### Calculated minimum optical phonon frequency, lattice parameter b, Debye temperature and lattice parameter c of crystals of space group Cmmm that contain boron

Here we look at 6 crystals of space group Cmmm that contain boron. Their minimum optical phonon frequency, lattice parameter b, Debye temperature and lattice parameter c, as listed below, are results of calculations with SevenNet-l3i5, performed in SevenNet.

```
crystal	min. optical phonon at Γ (cm⁻¹)	b (Å)	elastic Debye temperature (K)	c (Å)
Hf2AlB2	125	12.0558	421.21	3.4958
AlRe2B2	70	12.3043	361.08	3.0158
Mn2InB2	85	12.6166	424.74	2.8908
AlCu2B2	53	10.1289	345.76	3.4329
MgMn2B2	194	12.2037	613.11	2.8390
Mn2GaB2	158	10.9866	551.02	2.8793
```

Broadly speaking, the Debye temperature increases with the minimum optical phonon frequency in this set, so that a higher minimum optical phonon frequency generally means a higher Debye temperature. The trend does not hold for Hf2AlB2 and Mn2InB2. Although the minimum optical phonon frequency of Hf2AlB2 is higher (125 cm⁻¹ compared with 85 cm⁻¹), its Debye temperature of 421.21 K is lower than the 424.74 K of Mn2InB2.